Each of the 19 crystals of the Cu3Au type in the table was calculated with PBEsol in GPAW 26.7.0, and the columns give the resulting lattice parameter a, elastic constant C12 and elastic constant C11.

\begin{tabular}{lrrr}
\hline
crystal & a (Å) & C12 (GPa) & C11 (GPa) \\
\hline
GaIr3 & 3.8358 & 274.33 & 378 \\
NiW3 & 3.8618 & 268.58 & 344 \\
TiNi3 & 3.5608 & 164.52 & 325 \\
LiAu3 & 4.0087 & 113.46 & 158 \\
TaZn3 & 3.8685 & 109.57 & 228 \\
Cd3Mo & 4.1635 & 102.94 & 164 \\
HfZn3 & 3.9757 & 100.60 & 146 \\
TaCd3 & 4.2156 & 93.70 & 171 \\
Ag3Sb & 4.1990 & 86.38 & 136 \\
Zn3Sb & 4.1455 & 76.82 & 66 \\
MgZr3 & 4.4131 & 64.79 & 128 \\
Al3Cu & 3.9002 & 62.39 & 177 \\
YPb3 & 4.7971 & 53.87 & 64 \\
Mg3Ni & 4.0975 & 52.39 & 79 \\
Mg3Hg & 4.3572 & 38.55 & 64 \\
LiGa3 & 4.0149 & 37.69 & 92 \\
Mg3Al & 4.3501 & 33.21 & 74 \\
Li3Au & 3.9489 & 29.53 & 50 \\
Mg3Sn & 4.4392 & 27.72 & 84 \\
\hline
\end{tabular}

Of all entries, YPb3 has the largest lattice parameter a, 4.7971 Å, and TiNi3 the smallest, 3.5608 Å. Where the elastic constant C11 is higher, the lattice parameter a is usually smaller.

TaCd3 has a higher elastic constant C11 than Li3Au (171 GPa against 50 GPa), yet its lattice parameter a is larger: 4.2156 Å against 3.9489 Å. The tendency also fails for MgZr3 relative to Zn3Sb: despite a higher elastic constant C11 (128 GPa against 66 GPa), MgZr3 shows a larger lattice parameter a, namely 4.4131 Å against 4.1455 Å. Averaged over the 3 crystals that contain nickel, the lattice parameter a is 3.8400 Å, compared with 4.1646 Å for the rest.